We calculated the maximum gap near the Fermi level, distance to the site's neighbours and change in volume per atom of 9 point defects in crystals that contain sulfur. The method was PBE+D3(BJ), and the program was the unnamed code.

\begin{tabular}{lrrrrr}
\hline
crystal & crystal structure & defect & max. gap near the Fermi level (eV) & mean distance to neighbours (Å) & change in volume (\%) \\
\hline
WMoSe2S2 & Cm & Te-doped, cell of 36 atoms & 0.8 & 2.690 & 2.5 \\
Al4TeSeS2 & P3m1 & Ge-doped, cell of 32 atoms & 0.4 & 2.600 & -1.2 \\
MoS2 & P6\_3/mmc & Br-doped, +0.75\% biaxial strain in the (0001) plane, cell of 24 atoms & 0.4 & 2.628 & 0.8 \\
SnS2 & CdI2 type & Al-doped, −1.6\% biaxial strain in the (0001) plane, cell of 54 atoms & 1.3 & 2.451 & -1.1 \\
WMoS4 & P-3m1 & P-doped, cell of 48 atoms & 0.3 & 2.415 & -0.5 \\
SiSeS & Pban & As-doped, cell of 48 atoms & 0.9 & 2.356 & -0.6 \\
Ga4Te2SeS & P3m1 & Si-doped, cell of 32 atoms & 0.4 & 2.541 & -0.4 \\
AlS & P6\_3mc & I-doped, cell of 48 atoms & 1.1 & 2.762 & 1.2 \\
Ga3InS4 & P3m1 & 6.25\% Cl & 0.8 & 2.598 & 0.6 \\
\hline
\end{tabular}

The distance to the site's neighbours of I-doped AlS is the largest in this set, at 2.762 Å. At the other end, As-doped SiSeS has a distance to the site's neighbours of 2.356 Å. In this table, change in volume per atom and distance to the site's neighbours mostly rise together. A few crystals may depart from this. An example against the trend is P-doped WMoS4. Its change in volume per atom of −0.5 % exceeds the −1.2 % of Ge-doped Al4TeSeS2. Its distance to the site's neighbours of 2.415 Å is nonetheless smaller than that of Ge-doped Al4TeSeS2, which is 2.600 Å.